## Crystals that contain tantalum: density, mean nearest-neighbour distance and effective electron mass

Calculations with LDA in VASP give the density, mean nearest-neighbour distance and effective electron mass of the 14 crystals that contain tantalum shown in the table. The mean atomic mass follows from the formula alone and is not computed.

<table>
<tr><th>crystal</th><th>structure</th><th>density (g/cm³)</th><th>mean nearest-neighbour distance (Å)</th><th>electron mass (mₑ)</th><th>mean atomic mass (u)</th></tr>
<tr><td>TaAgO3</td><td>cubic perovskite</td><td>9.231</td><td>2.126</td><td>0.32</td><td>67.4</td></tr>
<tr><td>KLiTa2O6</td><td>Pmm2</td><td>6.796</td><td>2.016</td><td>0.46</td><td>50.4</td></tr>
<tr><td>Rb2KTaNb2O9</td><td>P3m1</td><td>6.274</td><td>2.098</td><td>0.49</td><td>48.1</td></tr>
<tr><td>Ca2ScTaO6</td><td>Fm-3m</td><td>5.356</td><td>2.127</td><td>0.51</td><td>40.2</td></tr>
<tr><td>Ta2O5</td><td>Pbam</td><td>6.291</td><td>1.857</td><td>0.65</td><td>63.1</td></tr>
<tr><td>Ca2TaBiO6</td><td>I4/m</td><td>6.906</td><td>2.094</td><td>0.67</td><td>56.6</td></tr>
<tr><td>TaNO</td><td>P2_1/c</td><td>11.197</td><td>2.014</td><td>0.77</td><td>70.3</td></tr>
<tr><td>TaPb2BiO6</td><td>R-3</td><td>10.307</td><td>2.126</td><td>0.81</td><td>90.0</td></tr>
<tr><td>TaNbIn2O8</td><td>P2</td><td>7.404</td><td>1.951</td><td>1.14</td><td>52.6</td></tr>
<tr><td>Li2TaNbO6</td><td>C2/c</td><td>5.587</td><td>1.969</td><td>1.32</td><td>38.4</td></tr>
<tr><td>LaScTa2O8</td><td>C2</td><td>7.816</td><td>1.965</td><td>1.41</td><td>56.1</td></tr>
<tr><td>LaYTa2O8</td><td>P2</td><td>7.924</td><td>1.983</td><td>1.62</td><td>59.8</td></tr>
<tr><td>YTaSi2O8</td><td>I-4m2</td><td>5.826</td><td>1.712</td><td>1.79</td><td>37.8</td></tr>
<tr><td>Ta2O5</td><td>Cm</td><td>8.383</td><td>1.932</td><td>2.43</td><td>63.1</td></tr>
</table>

As a rule, though not without exception, a crystal with a larger mean nearest-neighbour distance has a smaller effective electron mass. The trend does not hold for every pair. LaYTa2O8 has the larger mean nearest-neighbour distance (1.983 Å against 1.857 Å), yet its effective electron mass is larger than that of Ta2O5 (Pbam) (1.62 mₑ against 0.65 mₑ). Likewise, TaPb2BiO6 has a larger mean nearest-neighbour distance than KLiTa2O6, 2.126 Å against 2.016 Å, while the effective electron mass of TaPb2BiO6 is larger than that of KLiTa2O6, 0.81 mₑ against 0.46 mₑ. Of all entries, Ta2O5 (Cm) has the largest effective electron mass (2.43 mₑ) and TaAgO3 the smallest (0.32 mₑ). The volumes from LDA are usually slightly below measured values, which makes the densities slightly too high. These results say nothing about whether each crystal can be made, and some of the crystals are known only from calculations.